## Computed density and volume per atom for crystals of space group P-4m2

Below are 15 crystals of space group P-4m2. Their density and volume per atom were calculated with PET-MAD-S 1.6+D3(BJ). The program was UPET. The mean atomic mass comes from the formula alone. No calculation was needed for it.

```
crystal      density (g/cm³)  volume per atom (Å³)  mean atomic mass (u)
HgZnTe2                  6.9                  31.2                 130.3
Hg2SeS                   7.7                  27.5                 128.1
HgIF                     7.2                  26.7                 115.5
Ti2Pt2SiGe               9.6                  16.9                  97.8
ZrHfSe4                  6.8                  23.9                  97.6
Ga3CuAs2Te2              5.7                  24.6                  84.7
In2AsP                   5.2                  26.7                  83.9
Ba2Hf2N3F3               7.9                  15.3                  73.1
MgHgS2                   5.0                  23.9                  72.3
ZrHf3O8                  9.4                  11.1                  62.9
Ga2AsP                   4.8                  21.1                  61.3
SiSnS4                   3.3                  23.3                  45.8
Li2Zn2AsP                4.4                  15.9                  41.8
Al2AsP                   3.1                  21.4                  40.0
GeSiC2                   4.7                  11.0                  31.2
```

The largest volume per atom in the table belongs to HgZnTe2, at 31.2 Å³. The smallest belongs to GeSiC2, at 11.0 Å³. Crystals with a higher mean atomic mass mostly have a larger volume per atom as well.

An exception is Ti2Pt2SiGe. Its mean atomic mass of 97.8 u is higher than the 72.3 u of MgHgS2. Its volume per atom of 16.9 Å³ is smaller than the 23.9 Å³ of MgHgS2. Averaged over the 4 crystals that contain mercury, the volume per atom is 27.3 Å³. Averaged over the others, it is 19.2 Å³.